Listed: density of states near the Fermi level, surface energy, work function and maximum atomic spin moment of 12 films that contain boron. All values were calculated with PBE in VASP.

```
crystal,crystal structure,film,DOS within 0.2 eV of the Fermi level (states/eV per atom),surface energy (J/m²),work function (eV),max. spin moment of an atom (μB)
MnFeB8(110),P2/m,5.0 Å,0.21,1.752,5.07,0.558
MnB2(11-20),P6/mmm,4.5 Å,0.47,2.499,5.57,2.315
MnCoB2(100),Pmn2_1,4.5 Å,0.56,3.010,4.96,2.778
FeW2B2(100),Immm,7.9 Å,0.57,3.738,4.76,2.109
FeNiB2(100),I-4m2,5.9 Å,0.57,2.771,4.87,1.827
FeCoB2(100),Pmn2_1,4.5 Å,0.65,3.016,5.07,1.910
Fe4B3(001),C2/c,7.5 Å,0.71,3.331,4.48,2.302
FeB(001),Cmcm,5.9 Å,0.78,3.040,4.96,1.778
Fe2CoNiB2(110),Fmm2,3.6 Å,0.86,2.333,4.41,2.613
FeNi3B2(110),Fmm2,5.4 Å,0.87,2.329,4.60,2.597
FeCoNi2B2(110),Fmm2,5.4 Å,0.87,2.427,4.57,2.659
Co2B(101),I4/mcm,8.1 Å,1.19,2.674,4.67,1.286
```

Of all entries, the density of states near the Fermi level is highest for Co2B(101), at 1.19 states/eV per atom, and lowest for MnFeB8(110), at 0.21 states/eV per atom. Crystals with a higher density of states near the Fermi level mostly have a smaller work function. Co2B(101) and Fe4B3(001) run against this. Co2B(101) has the higher density of states near the Fermi level (1.19 states/eV per atom against 0.71 states/eV per atom), but its work function, 4.67 eV, is larger than the 4.48 eV of Fe4B3(001). Mean density of states near the Fermi level: 0.41 states/eV per atom for the 3 crystals that contain manganese, 0.79 states/eV per atom for all others.